## Crystals that contain nitrogen: calculated formation energy and mean nearest-neighbour distance

The table lists the formation energy and mean nearest-neighbour distance of 14 crystals that contain nitrogen, calculated with PBEsol in VASP. No calculation is needed for the mean atomic mass, which is determined by the formula.

```
crystal       structure  formation energy (eV/atom)  mean nearest-neighbour distance (Å)  mean atomic mass (u)
Mg3SiGe2N6         C2/m                     −0.7052                                2.016                  27.5
Cr4CN3            Pm-3m                     −0.3548                                2.021                  32.8
Y2Sc4AlN7          I4mm                     −1.7908                                2.157                  34.5
Mg4ReN4           P-43m                     −0.0642                                2.065                  37.7
GaN                 R3m                     −0.6237                                1.946                  41.9
Nb5V2C3N4          Imm2                     −0.9265                                2.124                  47.0
Zr2Nb2VN5           R3m                     −1.4843                                2.178                  48.9
GaSbN2             P3m1                      0.1225                                2.019                  54.9
Cu4BrN            P-43m                      0.3750                                1.873                  58.0
Sr2TiBr2N2       I4/mmm                     −1.6591                                2.428                  58.7
Zr3Hf2TiN6           Cm                     −1.9497                                2.210                  63.5
Hf3Nb4C3N4           Cm                     −1.2551                                2.203                  71.4
HfTaNb2N4          P3m1                     −1.4209                                2.193                  75.2
WN          zinc blende                      0.0656                                2.004                  98.9
```

Where the formation energy is higher, the mean nearest-neighbour distance is usually smaller, although the relation is not strict. Mg4ReN4 and Mg3SiGe2N6 run against this trend. The formation energy of Mg4ReN4 is higher (−0.0642 eV/atom versus −0.7052 eV/atom), while its mean nearest-neighbour distance is larger (2.065 Å versus 2.016 Å). The formation energy is highest for Cu4BrN, at 0.3750 eV/atom, and lowest for Zr3Hf2TiN6, at −1.9497 eV/atom.